# Films that contain cobalt compared by net spin moment per atom and density of states near the Fermi level

The table lists the net spin moment per atom and density of states near the Fermi level of 7 films that contain cobalt, all calculated with r2SCAN in VASP. The calculations start from crystal structures that LDA has already relaxed.

| crystal | crystal structure | film | net moment per atom (μB) | DOS within 0.2 eV of the Fermi level (states/eV per atom) |
|---|---|---|---|---|
| Co4Cu(001) | Immm | 12.2 Å | 1.44 | 0.81 |
| MnCoSi(010) | Pnma | 3.5 Å | 1.62 | 0.56 |
| CoRh(100) | Pmmn | 7.8 Å | 1.53 | 0.86 |
| Fe2CoNi(110) | P4/mmm | 6.0 Å | 2.12 | 0.64 |
| FeCoNi(100) | – | 12 Å, Co at the surface | 1.70 | 0.84 |
| Fe2CoNi2Pt(100) | – | 12 Å, Pt at the surface | 1.49 | 0.67 |
| CoPd(10-10) | P-3m1 | 9.1 Å | 1.14 | 0.74 |

In this table, the density of states near the Fermi level and the net spin moment per atom show no clear relation. If we take the 3 crystals that contain iron, their net spin moment per atom averages 1.77 μB. The rest average 1.43 μB.